### Values of gap between filled and empty levels and outward shift of the neighbours for selenium vacancies

This table covers 15 selenium vacancies. For each crystal it gives gap between filled and empty levels and outward shift of the neighbours, as calculated with PBE in VASP 6.6.1.

```
crystal    crystal structure                                                                               defect  gap between filled and empty levels (eV)  mean outward shift of neighbours (Å)
Zn3Se2S                 P3m1                                           Se vacancy (site 2 of 2), cell of 23 atoms                                     1.279                                 -0.12
Sb2Se3                     –                                    Se vacancy (site 2 of 3), sheet, cell of 29 atoms                                     0.574                                 -0.13
LiPSe2                    Cc  Se vacancy (2-fold site), +2.4% biaxial strain in the (100) plane, cell of 31 atoms                                     0.955                                 -0.61
MgGeSeS                  R3m                                                         Se vacancy, cell of 27 atoms                                     0.871                                 -0.09
Sn2SeS3                 Imm2                                                         Se vacancy, cell of 23 atoms                                     0.377                                  0.11
SnPbTeSe2                  –                                   Se vacancy (next to 3 Sn), sheet, cell of 34 atoms                                     0.019                                  0.21
TiSe2                      –                                                  Se vacancy, sheet, cell of 35 atoms                                     0.000                                  0.40
MgZnSe2               P6_3mc                                 Se vacancy (next to 1 Mg and 3 Zn), cell of 31 atoms                                     1.230                                 -0.07
Sb2TeSe2                   –                                    Se vacancy (6-fold site), sheet, cell of 34 atoms                                     0.247                                 -0.09
ZnHgTeSe                Pmm2                Se vacancy, +0.5% biaxial strain in the (100) plane, cell of 31 atoms                                     0.477                                 -0.04
Sc4Se3S3                   –                                    Se vacancy (6-fold site), sheet, cell of 19 atoms                                     0.348                                 -0.01
ZnCd3Se4                P3m1                                           Se vacancy (site 2 of 4), cell of 31 atoms                                     0.819                                 -0.02
Cd4TeSe3                P3m1                                           Se vacancy (site 1 of 3), cell of 31 atoms                                     0.573                                 -0.11
MgZnSeS                 P3m1                                           Se vacancy (site 4 of 4), cell of 47 atoms                                     1.572                                 -0.13
Pb3SeS2               I4/mmm                                                         Se vacancy, cell of 29 atoms                                     0.112                                 -0.09
```

The outward shift of the neighbours ranges from -0.61 Å for the Se vacancy in LiPSe2 to 0.40 Å for the Se vacancy in TiSe2. The outward shift of the neighbours and the gap between filled and empty levels tend to move in opposite directions in this table. Compare the Se vacancy in MgZnSe2 with the Se vacancy in Sb2Se3. The outward shift of the neighbours of the Se vacancy in MgZnSe2 is larger: -0.07 Å against -0.13 Å. The gap between filled and empty levels of the Se vacancy in MgZnSe2 is larger: 1.230 eV against 0.574 eV.